Calculated density and volume per atom of crystals of space group Cmce

The following table covers 7 crystals of space group Cmce. The density and volume per atom given there were calculated in the unnamed plane-wave code with PBE+D3(BJ). The mean atomic mass is simply derived from the formula and is not a calculated result.

```
crystal  density (g/cm³)  mean atomic mass (u)  volume per atom (Å³)
Cl                 2.171                 35.45                  27.1
LiP2               2.542                 22.96                  15.0
P                  2.924                 30.97                  17.6
Br                 4.266                 79.90                  31.1
Ga                 5.971                 69.72                  19.4
As                 5.723                 74.92                  21.7
I                  5.306                126.90                  39.7
```

The volume per atom ranges from 15.0 Å³ for LiP2 to 39.7 Å³ for I. Crystals with a higher mean atomic mass tend, on the whole, to have a larger volume per atom as well. For Ga and Cl the tendency is reversed. The mean atomic mass is 69.72 u for Ga and 35.45 u for Cl, while the volume per atom is 19.4 Å³ and 27.1 Å³, so that the volume per atom of Ga is smaller despite its higher mean atomic mass.